We ran LDA (VWN) in FLEUR MaX-R8.1 on 9 crystals that contain molybdenum. What came out is the band gaps you see in the table. Before these runs, the structures had already been relaxed, using rev-vdW-DF2. Don't count the mean atomic mass as a result. It comes from the formula alone.

| crystal | band gap (eV) | mean atomic mass (u) |
|---|---|---|
| TaMoTe3Se (P-3m1) | 0.000 | 123 |
| TaMoTe4 (P-6m2) | 0.000 | 131 |
| MoTe2 (Pa-3) | 0.000 | 117 |
| MoTeSe (P-3m1) | 0.418 | 101 |
| Mo4Te5SeS2 (Pm) | 0.526 | 97 |
| MoTeSe (P-6m2) | 0.580 | 101 |
| WMoTe4 (P-6m2) | 0.733 | 132 |
| WMoTe4 (Pmma) | 0.756 | 132 |
| W3MoTeSe2S5 (Pm) | 0.789 | 91 |

What about the band gap and the mean atomic mass? In this table I don't see a clear link between them. Average the band gap over the 3 crystals that contain tungsten. You get 0.759 eV. Over the rest, 0.254 eV. We cannot tell from these calculations whether each crystal can actually be made. Some exist only on paper.